**Electron affinity, ionisation energy and band gap across films with (110) faces**

Below you'll find 11 films with (110) faces with their electron affinity, ionisation energy and band gap. These are calculated values. The method was PBE0@PBE, run in GPAW 26.7.0. The geometries come from an earlier relaxation with r2SCAN. That is not the method behind the values here.

| crystal | crystal structure | film | electron affinity (eV) | ionisation energy (eV) | band gap (eV) |
|---|---|---|---|---|---|
| SiO2(110) | C222_1 | 4.3 Å | 1.9 | 10.1 | 8.263 |
| Li3ICl2(110) | I4/mmm | 11.0 Å | 1.0 | 7.4 | 6.482 |
| SiGe(110) | zinc blende | 7.8 Å, H-capped | 2.7 | 5.2 | 2.491 |
| AlAs(110) | zinc blende | 6.0 Å | 4.5 | 6.2 | 1.643 |
| AgGaS2(110) | I-42d | 14.0 Å | 3.8 | 7.2 | 3.418 |
| HfSnS4(110) | Imma | 7.8 Å | 4.6 | 7.2 | 2.520 |
| ZnS(110) | zinc blende | 11.4 Å | 3.0 | 7.3 | 4.278 |
| AlN(110) | zinc blende | 15.5 Å | 2.2 | 7.0 | 4.797 |
| MgTe(110) | rock salt | 4.2 Å | 2.9 | 5.8 | 2.954 |
| KCl(110) | CsCl type | 15.9 Å | 0.7 | 7.0 | 6.287 |
| SrSe(110) | rock salt | 11.0 Å | 1.8 | 5.0 | 3.255 |

SiO2(110) comes out with the largest band gap, 8.263 eV. At the other end is AlAs(110), with 1.643 eV. Crystals with a larger electron affinity mostly have a smaller band gap. It is a tendency, not a strict rule. AgGaS2(110) is one case that doesn't fit. Its electron affinity of 3.8 eV is larger than the 2.7 eV of SiGe(110). Its band gap of 3.418 eV is larger than the 2.491 eV of SiGe(110). Another exception is SiO2(110) compared with KCl(110). SiO2(110) has the larger electron affinity, at 1.9 eV against 0.7 eV. Its band gap is nonetheless larger, at 8.263 eV against 6.287 eV for KCl(110).